Table of electron affinity, band gap and ionisation energy for films that contain magnesium

Here are electron affinity, band gap and ionisation energy for 8 films that contain magnesium. The calculations used PBEsol and were carried out in VASP. The crystal structures were relaxed with PBE before these calculations.

| crystal | crystal structure | film | electron affinity (eV) | band gap (eV) | ionisation energy (eV) |
|---|---|---|---|---|---|
| Mg2Ti3O8(100) | C2/m | 9.7 Å | 3.11 | 3.048 | 6.15 |
| MgV2O6(010) | C2/m | 3.5 Å | 5.01 | 2.368 | 7.37 |
| MgCdTe2(11-20) | P3m1 | 7.0 Å | 3.60 | 2.071 | 5.67 |
| Mg3ZnO4(11-20) | R-3m | 7.6 Å | 3.44 | 1.263 | 4.70 |
| MgZn3O4(10-10) | – | 11 Å, Mg at the surface | 3.96 | 1.179 | 5.14 |
| NaMgAs(001) | P4/nmm | 14.4 Å | 2.06 | 0.969 | 3.03 |
| Mg2Sn(111) | antifluorite | 3.9 Å | 3.41 | 0.326 | 3.74 |
| MgS(10-10) | P6_3mc | 10.5 Å | 4.06 | 0.270 | 4.33 |

Where the band gap is larger, the ionisation energy is usually higher too. NaMgAs(001) and MgS(10-10) are one exception to this. The band gap of NaMgAs(001) is larger (0.969 eV against 0.270 eV). Its ionisation energy is lower (3.03 eV against 4.33 eV).